### Computed mean nearest-neighbour distance, isotopically pure lattice thermal conductivity at 300 K and density for crystals that contain barium

The values in this table come from PET-MAD-S 1.6 calculations in UPET 0.3.1 and cover the mean nearest-neighbour distance, isotopically pure lattice thermal conductivity at 300 K and density of 12 crystals that contain barium.

| crystal | mean nearest-neighbour distance (Å) | lattice thermal conductivity at 300 K, single isotopes (W/(m K)) | density (g/cm³) |
|---|---|---|---|
| Ba2TiSnO6 (Fm-3m) | 2.170 | 8.43 | 6.65 |
| Ba2HfTiO6 (Fm-3m) | 2.179 | 6.59 | 7.29 |
| Ba2SnO4 (I4/mmm) | 2.233 | 6.37 | 6.60 |
| Ba2ZrTiO6 (Fm-3m) | 2.181 | 5.93 | 6.17 |
| BaMg2Bi2 (P-3m1) | 3.089 | 4.90 | 5.79 |
| Ba3SeS2 (P-3m1) | 3.235 | 4.38 | 4.49 |
| BaLiP (P-6m2) | 2.837 | 4.12 | 3.82 |
| BaLiBi (P-6m2) | 3.135 | 3.75 | 5.78 |
| BaLiAs (P-6m2) | 2.905 | 3.58 | 4.45 |
| BaCl2 (fluorite) | 3.178 | 3.27 | 3.50 |
| Ba2AgClO2 (R-3m) | 2.421 | 3.07 | 4.77 |
| BaMoO4 (I4_1/a) | 1.935 | 2.51 | 4.91 |

A higher isotopically pure lattice thermal conductivity at 300 K tends to go with a higher density in this table. The tendency does not hold between BaLiP and BaMoO4: the isotopically pure lattice thermal conductivity at 300 K is 4.12 W/(m K) for BaLiP and 2.51 W/(m K) for BaMoO4, but the density is 3.82 g/cm³ for BaLiP and 4.91 g/cm³ for BaMoO4, so BaLiP has the lower density. The 3 crystals that contain titanium have a mean isotopically pure lattice thermal conductivity at 300 K of 6.98 W/(m K), the others a mean of 3.99 W/(m K).

Some of the crystals here exist only on paper, and calculations like these do not tell which of them can be made.